### Results: formation energies for crystals that contain sulfur

The table below lists the formation energies of 12 crystals that contain sulfur, which I calculated with PBEsol in GPAW. Unlike the other columns, the mean atomic mass follows directly from the formula.

| crystal | mean atomic mass (u) | formation energy (eV/atom) |
|---|---|---|
| PtSn3Se2S6 (C2) | 75.13 | −0.44 |
| BaSn2S3 (Cmcm) | 78.49 | −0.61 |
| InAuS2 (I-42d) | 93.98 | −0.30 |
| Na2Cd3S4 (P-43m) | 56.83 | −0.72 |
| Cd4Se3S (Pm-3m) | 89.83 | −0.48 |
| NaTaS3 (Amm2) | 60.02 | −0.90 |
| MgIn2Se2S2 (C2) | 68.00 | −0.77 |
| NiGeTeS (R3m) | 72.75 | −0.14 |
| MgZn3SeS3 (Cm) | 49.45 | −0.91 |
| Zn10TeSe8S (Cm) | 72.26 | −0.64 |
| Zn4Te2SeS (Cm) | 78.47 | −0.52 |
| PtReTe2S2 (Imm2) | 116.77 | −0.27 |

The formation energy ranges from −0.91 eV/atom for MgZn3SeS3 to −0.14 eV/atom for NiGeTeS. Sorting by mean atomic mass roughly sorts by formation energy too, since higher mean atomic masses tend to come with higher formation energies. I note Cd4Se3S against NiGeTeS as an exception: the mean atomic mass is 89.83 u vs. 72.75 u, so the mean atomic mass of Cd4Se3S is higher, while its formation energy, −0.48 eV/atom, is lower than the −0.14 eV/atom I get for NiGeTeS. BaSn2S3 and PtSn3Se2S6 also go against the trend: BaSn2S3 has the higher mean atomic mass (78.49 u against 75.13 u), yet its formation energy is lower, −0.61 eV/atom against −0.44 eV/atom for PtSn3Se2S6. Among the entries, 4 crystals contain tellurium. Their mean formation energy is −0.39 eV/atom, while the others average −0.64 eV/atom. For NiGeTeS I get a mean atomic mass of 72.75 u and for Zn10TeSe8S one of 72.26 u, so nearly the same. Their formation energies, −0.14 eV/atom and −0.64 eV/atom, are clearly apart.